The mean nearest-neighbour distance and density of crystals that contain boron

Here we compare 12 crystals that contain boron by their mean nearest-neighbour distance and density. The values are not measured but calculated, with PET-OMAD-S in UPET. Unlike the other columns, the mean atomic mass was not calculated but taken from the formula.

```
crystal            mean nearest-neighbour distance (Å)  density (g/cm³)  mean atomic mass (u)
B6O (R-3m)                                      1.5738             2.63                    12
ScBN2 (R3m)                                     1.7031             3.53                    21
Sc2TiB6 (R-3m)                                  1.9927             4.02                    23
GaB3P4 (P-43m)                                  2.0401             3.48                    28
InB2PN2 (Imm2)                                  1.6488             3.30                    33
InB3P4 (P-43m)                                  2.0888             3.85                    34
GaBP2 (P3m1)                                    2.0720             3.81                    36
InBN2 (I-42d)                                   1.7480             6.68                    38
Ti2GaB (P6_3/mmc)                               2.3378             5.11                    44
GaB2SbP2 (P3m1)                                 2.1035             4.66                    46
TlBAsP (R3m)                                    2.1480             6.76                    80
Li2Pt3B (P4_332)                                2.2883            13.16                   102
```

No crystal in the table exceeds Ti2GaB in mean nearest-neighbour distance, which reaches 2.3378 Å there, and none falls below B6O, at 1.5738 Å. Crystals with a larger mean nearest-neighbour distance mostly have a higher mean atomic mass as well. The tendency has exceptions. One is Sc2TiB6, which has a larger mean nearest-neighbour distance than InB2PN2 (1.9927 Å against 1.6488 Å) but a mean atomic mass of 23 u, lower than the 33 u of InB2PN2. Likewise, GaB3P4 and InBN2 do not follow the pattern. The mean nearest-neighbour distance of GaB3P4 is larger than that of InBN2 (2.0401 Å and 1.7480 Å respectively), whereas its mean atomic mass is lower (28 u against 38 u).